**Computed distance to the site's neighbours and maximum gap near the Fermi level of point defects in crystals that contain sulfur**

The data cover 13 point defects in crystals that contain sulfur. Their distance to the site's neighbours and maximum gap near the Fermi level were computed in GPAW at the LDA level.

\begin{tabular}{lrrrr}
\hline
crystal & crystal structure & defect & mean distance to neighbours (Å) & max. gap near the Fermi level (eV) \\
\hline
GeSb2Te2S2 & – & 12.5\% Sn, sheet & 2.7136 & 0.220 \\
Mg3HgSe2S2 & P3m1 & 25\% As & 2.5934 & 0.263 \\
SiSeS & – & Bi-doped, sheet, cell of 36 atoms & 2.8464 & 0.478 \\
ZrHfSeS3 & – & 8.33\% P, sheet & 2.5109 & 0.496 \\
PtS & P4\_2/mmc & 25\% P & 2.2784 & 0.636 \\
In2S3 & R-3c & 12.5\% Cd & 2.6240 & 0.648 \\
AgGaS2 & I-42d & Mg-doped, cell of 32 atoms & 2.4468 & 0.827 \\
SnSeS & – & 14.3\% F, sheet & 2.3858 & 0.851 \\
GaInS2 & – & 25\% Ge, sheet & 2.4854 & 0.980 \\
ZnCd3S4 & P-43m & 12.5\% In & 2.5091 & 1.063 \\
Zn4CdSe2S3 & R3m & P-doped, cell of 30 atoms & 2.2703 & 1.067 \\
Zn8SeS7 & P3m1 & As-doped, cell of 48 atoms & 2.3438 & 1.489 \\
SrLi2GeS4 & I-42m & Ga-doped, +0.8\% biaxial strain in the (001) plane, cell of 32 atoms & 2.2653 & 2.010 \\
\hline
\end{tabular}

The maximum gap near the Fermi level and the distance to the site's neighbours tend to move in opposite directions. Where the maximum gap near the Fermi level is larger, the distance to the site's neighbours is mostly smaller. ZnCd3S4 with 12.5% In and PtS with 25% P form an exception. The maximum gap near the Fermi level of ZnCd3S4 with 12.5% In is 1.063 eV, against 0.636 eV for PtS with 25% P. The distance to the site's neighbours of ZnCd3S4 with 12.5% In is 2.5091 Å, which is larger than the 2.2784 Å of PtS with 25% P. Among these crystals, the distance to the site's neighbours is largest for Bi-doped SiSeS (2.8464 Å). It is smallest for Ga-doped SrLi2GeS4 (2.2653 Å).